Below: longitudinal speed of sound, minimum optical phonon frequency and transverse speed of sound for 15 crystals of four elements, as calculated with PBEsol in the unnamed code.

| crystal | structure | longitudinal speed of sound (km/s) | min. optical phonon at Γ (cm⁻¹) | transverse speed of sound (km/s) |
|---|---|---|---|---|
| Cd3Hg2SeS4 | I-4m2 | 3.628 | 18.37 | 1.63 |
| MgCd5Te3Se3 | P3m1 | 3.405 | 18.99 | 1.60 |
| Zn4Te2SeS | P3m1 | 4.162 | 34.62 | 2.21 |
| RbSr2AsBr2 | P-6m2 | 3.288 | 40.14 | 1.84 |
| Ga6Sb3AsP2 | Pmm2 | 4.673 | 42.07 | 2.69 |
| SnPbSeS | R3m | 3.784 | 42.38 | 2.15 |
| K2BiSbTe4 | C2/m | 3.024 | 44.80 | 1.72 |
| Al2Ga4As3P3 | Pm | 5.749 | 61.80 | 3.31 |
| ScZrTaO6 | P4_2nm | 7.315 | 62.34 | 3.91 |
| TiAl2W3C2 | P3m1 | 5.732 | 65.16 | 3.32 |
| AlCdNO | Pmc2_1 | 6.262 | 67.46 | 3.07 |
| AlGa2Au3O6 | C2/m | 5.122 | 99.99 | 2.52 |
| TaAlCuAg | P4mm | 4.869 | 107.18 | 2.58 |
| IrRuWMo | Pmmm | 5.842 | 111.59 | 3.20 |
| ZrTi2NbN4 | P4mm | 8.743 | 148.38 | 5.00 |

The minimum optical phonon frequency ranged from 18.37 cm⁻¹ for Cd3Hg2SeS4 up to 148.38 cm⁻¹ for ZrTi2NbN4. The table showed a tendency for the longitudinal speed of sound to be higher in crystals whose minimum optical phonon frequency was higher. One case ran the other way: K2BiSbTe4, with the higher minimum optical phonon frequency (44.80 cm⁻¹ against 34.62 cm⁻¹ for Zn4Te2SeS), had a longitudinal speed of sound of 3.024 km/s, lower than the 4.162 km/s of Zn4Te2SeS. Mean minimum optical phonon frequency: 28.59 cm⁻¹ for the 4 crystals that contain selenium, 77.36 cm⁻¹ for the others.